The table lists the bulk modulus, lattice parameter b and transverse speed of sound of 21 crystals of space group Pm that contain tellurium, as calculated with MACE-MPA-0 in MACE.

```
crystal	bulk modulus (GPa)	b (Å)	transverse speed of sound (km/s)
Sn2BiSb3Te8	34	4.385	1.162
In4Te2SeS	16	4.257	1.303
Hg8Te3Se2S3	39	4.467	1.350
GaInTeS	23	4.088	1.492
MgCdHg2Te3S	37	4.598	1.531
BiSb2As5Te6	34	4.185	1.550
Cd4Te2SeS	38	4.497	1.610
Sb3As5Te6	35	4.167	1.648
Zn3HgTe2Se2	45	4.291	1.803
Zn2BeHgTe4	47	4.358	1.853
Mg3Zn5Te8	42	4.465	1.933
MgZn3Te2Se2	45	4.264	2.039
Zn4TeSe2S	53	4.089	2.136
MgZn5TeSe3S2	51	4.077	2.208
Mg3Zn3TeSe3S2	49	4.124	2.235
Zn6TeSe3S2	55	4.043	2.269
Sc3Zr2HfFeTe2	76	3.766	2.319
Mg5ZnTeSe3S2	47	4.196	2.328
Mg6TeSe3S2	48	4.225	2.403
Mg4TeS3	47	4.199	2.523
Mg8TeSeS6	49	4.152	2.587
```

The bulk modulus ranges from 16 GPa for In4Te2SeS to 76 GPa for Sc3Zr2HfFeTe2. Where the bulk modulus is higher, the transverse speed of sound is, as a rule, higher too. This tendency is not followed by Zn4TeSe2S and Mg4TeS3. Although Zn4TeSe2S has the higher bulk modulus (53 GPa against 47 GPa), its transverse speed of sound is lower (2.136 km/s against 2.523 km/s).